# On the work function and density of states near the Fermi level of films that contain nitrogen

Calculations with WC in Quantum ESPRESSO 7.5 were made for 7 films that contain nitrogen, and the work function and density of states near the Fermi level obtained from them are listed below. Relaxation of the crystal structures had been carried out earlier, with PBEsol.

| crystal | crystal structure | film | work function (eV) | DOS within 0.2 eV of the Fermi level (states/eV per atom) |
|---|---|---|---|---|
| V2N(110) | I4_1/amd | 4.2 Å | 3.733 | 1.163 |
| Co2NF(010) | C2/m | 8.5 Å | 5.471 | 0.856 |
| TaMoN(100) | P4/nmm | 7.7 Å | 4.019 | 0.667 |
| Ca2N(11-20) | R-3m | 5.3 Å | 2.407 | 0.613 |
| ZrTiN2(010) | Pmmn | 8.8 Å | 2.469 | 0.420 |
| TaN(10-10) | – | 8 Å, Ta at the surface | 3.987 | 0.406 |
| HfTa2N3(10-10) | – | 8 Å, Hf at the surface | 3.865 | 0.346 |

The density of states near the Fermi level ranged from 0.346 states/eV per atom for HfTa2N3(10-10) to 1.163 states/eV per atom for V2N(110). The values of the work function were scattered without a clear pattern when set against the density of states near the Fermi level. The 3 crystals that contain tantalum had a mean density of states near the Fermi level of 0.473 states/eV per atom, the others one of 0.763 states/eV per atom.